The data cover 8 crystals with the cubic perovskite structure. For each one the table gives the band gap and bulk modulus. We calculated them with PBE0, using the unnamed plane-wave code.

```
crystal	band gap (eV)	bulk modulus (GPa)
KMgF3	10.37	73
BaLiF3	9.50	74
RbZnF3	7.02	76
KCdF3	5.85	61
BaZrO3	5.47	166
CsPbF3	4.60	42
BaSnO3	3.38	161
CsHgBr3	0.00	27
```

The bulk modulus is highest for BaZrO3 and lowest for CsHgBr3. The values are 166 GPa and 27 GPa. Knowing the bulk modulus of a crystal here does not help predict its band gap. For the 3 crystals that contain barium, the bulk modulus averages 134 GPa. For the remaining crystals it averages 56 GPa.